Computed density of states near the Fermi level, distance to the site's neighbours and change in volume per atom for a set of point defects in crystals that contain gold

For 10 point defects in crystals that contain gold, the density of states near the Fermi level, distance to the site's neighbours and change in volume per atom were calculated with HISS. The program used was the unnamed code. The table below shows the results.

| crystal | crystal structure | defect | DOS within 0.4 eV of the Fermi level (states/eV per atom) | mean distance to neighbours (Å) | change in volume (%) |
|---|---|---|---|---|---|
| K2AuBr4 | P4/mmm | Rb-doped, cell of 28 atoms | 0.298 | 3.51 | 1.3 |
| AuSn | NiAs type | 12.5% Y | 0.298 | 2.98 | 0.7 |
| AgAu3 | I4/mmm | In-doped, cell of 32 atoms | 0.227 | 2.93 | 0.6 |
| Zn5Au | P-62m | 3.33% Al | 0.171 | 2.76 | 0.3 |
| Ti3Au | Pm-3n | Ta-doped, cell of 32 atoms | 0.575 | 2.96 | 0.3 |
| Ta3Au | Pm-3n | V-doped, cell of 32 atoms | 0.708 | 3.01 | -0.5 |
| CaAl8Au4Si | P4mm | Pt-doped, cell of 28 atoms | 0.232 | 2.50 | -0.6 |
| Cu3Au | Cu3Au type | Pt-doped, cell of 32 atoms | 0.197 | 2.63 | -0.9 |
| Au5Sn | R32 | Re-doped, cell of 24 atoms | 0.311 | 2.86 | -2.1 |
| Au2PdSn3 | R-3c | 16.7% Ga | 0.281 | 2.69 | -2.8 |

The change in volume per atom and the distance to the site's neighbours tend to rise together: a larger change in volume per atom usually goes with a larger distance to the site's neighbours. In-doped AgAu3 and V-doped Ta3Au do not follow this tendency. In-doped AgAu3 has the larger change in volume per atom (0.6 % against -0.5 %), but its distance to the site's neighbours is smaller (2.93 Å against 3.01 Å). Averaged over the 3 crystals that contain tin, the change in volume per atom is -1.4 %. Averaged over the rest, it is 0.1 %.